## Calculated volume per atom, formation energy and density of crystals that contain selenium

Using PBE+D3(BJ) calculations run in VASP 6.6.1, the volume per atom, formation energy and density were determined for 11 crystals that contain selenium. The results are shown below. Of the quantities in the table, the mean atomic mass is the one that follows from the formula rather than from a calculation.

| crystal | mean atomic mass (u) | volume per atom (Å³) | formation energy (eV/atom) | density (g/cm³) |
|---|---|---|---|---|
| ReWSe2S2 (P3m1) | 99 | 18.3 | -0.4873 | 9.0 |
| MoSeS (Cm) | 69 | 18.5 | -0.8421 | 6.2 |
| W3MoSe5S3 (P3m1) | 95 | 18.9 | -0.7154 | 8.3 |
| Ti3ReSe3S5 (P3m1) | 61 | 19.0 | -0.9387 | 5.3 |
| Re4Te3SeS4 (Pm) | 111 | 20.1 | -0.2179 | 9.2 |
| ZrHfSeS3 (P3m1) | 74 | 22.3 | -1.5898 | 5.5 |
| W3SnTe2Se6 (Pm) | 117 | 22.6 | -0.1997 | 8.6 |
| Ga2TeSe2 (R-3m) | 85 | 23.1 | -0.3545 | 6.1 |
| Zr4Se7S (Pm) | 79 | 24.0 | -1.3821 | 5.5 |
| Zr4TeSe6S (P3m1) | 83 | 24.5 | -1.3233 | 5.6 |
| ScBi2SbSe6 (R3m) | 106 | 26.6 | -0.6719 | 6.6 |

The density and the formation energy broadly rise together. Where the density is higher, the formation energy is usually higher too. The trend does not hold for every pair. For W3MoSe5S3 the density is 8.3 g/cm³, higher than the 6.1 g/cm³ of Ga2TeSe2, but the formation energy of W3MoSe5S3 is -0.7154 eV/atom, which is lower than the -0.3545 eV/atom found for Ga2TeSe2. Among all entries, the highest formation energy is found for W3SnTe2Se6 and the lowest formation energy for ZrHfSeS3, with values of -0.1997 eV/atom and -1.5898 eV/atom respectively.